Calculated density and mean nearest-neighbour distance for crystals of space group Fm-3m

The values of density and mean nearest-neighbour distance shown here for 15 crystals of space group Fm-3m were obtained from calculations with PET-OMat-S, run in UPET. The mean atomic mass in the table comes from the formula of each crystal rather than from the calculations.

<table>
<tr><th>crystal</th><th>density (g/cm³)</th><th>mean atomic mass (u)</th><th>mean nearest-neighbour distance (Å)</th></tr>
<tr><td>K2PtH6</td><td>3.36</td><td>31</td><td>1.94</td></tr>
<tr><td>RbKCa2F6</td><td>2.91</td><td>32</td><td>2.44</td></tr>
<tr><td>ZrFeF6</td><td>3.12</td><td>33</td><td>2.03</td></tr>
<tr><td>Sr2CrMoO6</td><td>5.54</td><td>42</td><td>2.14</td></tr>
<tr><td>SrEuTi2O6</td><td>5.86</td><td>43</td><td>2.13</td></tr>
<tr><td>Ca6GeSnO2</td><td>3.49</td><td>46</td><td>2.60</td></tr>
<tr><td>Sr2MgReO6</td><td>6.31</td><td>48</td><td>2.12</td></tr>
<tr><td>Rb2InAgF6</td><td>4.49</td><td>51</td><td>2.36</td></tr>
<tr><td>Ba2MgWO6</td><td>6.90</td><td>58</td><td>2.17</td></tr>
<tr><td>Ba2MgIrO6</td><td>7.14</td><td>59</td><td>2.17</td></tr>
<tr><td>Cs2LiInCl6</td><td>3.45</td><td>60</td><td>2.80</td></tr>
<tr><td>Ti6Ga16Ni7</td><td>7.21</td><td>63</td><td>2.49</td></tr>
<tr><td>BiF3</td><td>9.22</td><td>66</td><td>2.50</td></tr>
<tr><td>Cu3Ru</td><td>9.66</td><td>73</td><td>2.53</td></tr>
<tr><td>AlAg3</td><td>8.47</td><td>88</td><td>2.82</td></tr>
</table>

There is a general tendency for a higher density to go with a higher mean atomic mass. The comparison of SrEuTi2O6 with Cs2LiInCl6 runs against the tendency: the density of SrEuTi2O6 is higher (5.86 g/cm³ against 3.45 g/cm³), whereas its mean atomic mass is lower (43 u against 60 u). The lower density of Cs2LiInCl6 compared with SrEuTi2O6 comes entirely from the space its atoms occupy. Its volume per atom is 28.88 Å³, while that of SrEuTi2O6 is 12.22 Å³, and this difference is large enough to offset the heavier atoms of Cs2LiInCl6.